## Mean nearest-neighbour distance, density and formation energy of crystals of three elements

The mean nearest-neighbour distance, density and formation energy given below for 10 crystals of three elements come from calculations with MACE-MPA-0 in MACE 0.3.16. Unlike the other columns, the mean atomic mass comes straight from the chemical formula and was not calculated.

```
crystal   structure  mean atomic mass (u)  mean nearest-neighbour distance (Å)  density (g/cm³)  formation energy (eV/atom)
NaAuCl2        P3m1                    73                                 2.59              4.2                     -0.9200
TaBiO4         P2/c                    76                                 2.02              9.0                     -2.4103
Sr2PbO3        Immm                    72                                 2.33              6.6                     -2.0892
Sc5Al2N7       C2/m                    27                                 2.15              4.2                     -1.6764
SnS2O6         Pa-3                    31                                 1.62              3.3                     -1.4379
InPdSn         P3m1                   113                                 2.77              8.4                     -0.2758
AuPbO2     P6_3/mmc                   109                                 2.12              9.6                     -0.7317
TiGe2O6          C2                    32                                 1.77              3.3                     -2.2603
Pb5Te4Se     I4/mmm                   163                                 3.21              7.8                     -0.4463
Si7GeSn2         Cm                    51                                 2.42              3.6                      0.0846
```

Across the table, the mean nearest-neighbour distance ranges from 1.62 Å for SnS2O6 to 3.21 Å for Pb5Te4Se. On the whole, crystals with a higher formation energy also tend to have a larger mean nearest-neighbour distance, although the trend is not without exceptions. SnS2O6 and TaBiO4 go against this tendency: with a formation energy of -1.4379 eV/atom, SnS2O6 exceeds TaBiO4 (-2.4103 eV/atom) in this respect, yet its mean nearest-neighbour distance, 1.62 Å, is smaller than that of TaBiO4, 2.02 Å.